# Calculated maximum zone-centre phonon frequency without LO shift, density and minimum optical phonon frequency, crystals that contain phosphorus

14 crystals that contain phosphorus, each with its maximum zone-centre phonon frequency without LO shift, density and minimum optical phonon frequency. The numbers come from my LDA calculations in CP2K.

| crystal | max. phonon at Γ, no LO shift (cm⁻¹) | density (g/cm³) | min. optical phonon at Γ (cm⁻¹) |
|---|---|---|---|
| InBAsP (Pmm2) | 612 | 5.24 | 83.2 |
| Ca2PCl (P3m1) | 280 | 2.26 | 106.5 |
| Al4SbAs2P (P3m1) | 427 | 3.68 | 48.7 |
| AlBSbP (P3m1) | 670 | 4.19 | 90.7 |
| GaIn2SbP2 (P3m1) | 352 | 5.18 | 43.3 |
| Ga3SbAsP (P3m1) | 359 | 5.22 | 44.7 |
| Al3AsP2 (Imm2) | 440 | 2.91 | 110.5 |
| P2Se2O (P4/nmm) | 470 | 4.87 | -367.8 |
| In3AsP2 (Imm2) | 332 | 5.17 | 57.1 |
| GaB2P3 (Imm2) | 754 | 3.72 | 140.0 |
| InBP2 (R3m) | 731 | 4.44 | 86.6 |
| Al2GaSb2P (P3m1) | 417 | 4.37 | 46.0 |
| AlInP2 (R3m) | 426 | 3.79 | 77.0 |
| Ga4SbAs2P (P3m1) | 355 | 5.26 | 42.3 |

Ga4SbAs2P has the highest density in the table, 5.26 g/cm³. Ca2PCl has the lowest, 2.26 g/cm³. Where the minimum optical phonon frequency is higher, the density is mostly lower. One exception: InBAsP has a higher minimum optical phonon frequency than P2Se2O, 83.2 cm⁻¹ against -367.8 cm⁻¹, but its density is higher, 5.24 g/cm³ against 4.87 g/cm³. I report imaginary phonon frequencies as negative numbers here. Any such entry shows that the structure is not stable as given.